Below are band gap and volume per atom of 8 crystals of space group P3_121. All values come from r2SCAN calculations in VASP 6.6.1.

| crystal | band gap (eV) | volume per atom (Å³) |
|---|---|---|
| B2Se3 | 2.0 | 22.051 |
| BPO4 | 8.1 | 9.576 |
| BeF2 | 9.4 | 10.780 |
| GeSe2 | 1.5 | 27.353 |
| S | 2.5 | 27.373 |
| TiO2 | 3.9 | 19.783 |
| BeBr2 | 5.9 | 25.674 |
| CdF2 | 2.8 | 12.944 |

Crystals with a larger band gap mostly have a smaller volume per atom. An exception: the band gap of BeBr2 is larger than that of CdF2 (5.9 eV against 2.8 eV), whereas its volume per atom is larger (25.674 Å³ against 12.944 Å³). The largest volume per atom is found for S and the smallest volume per atom for BPO4, at 27.373 Å³ and 9.576 Å³.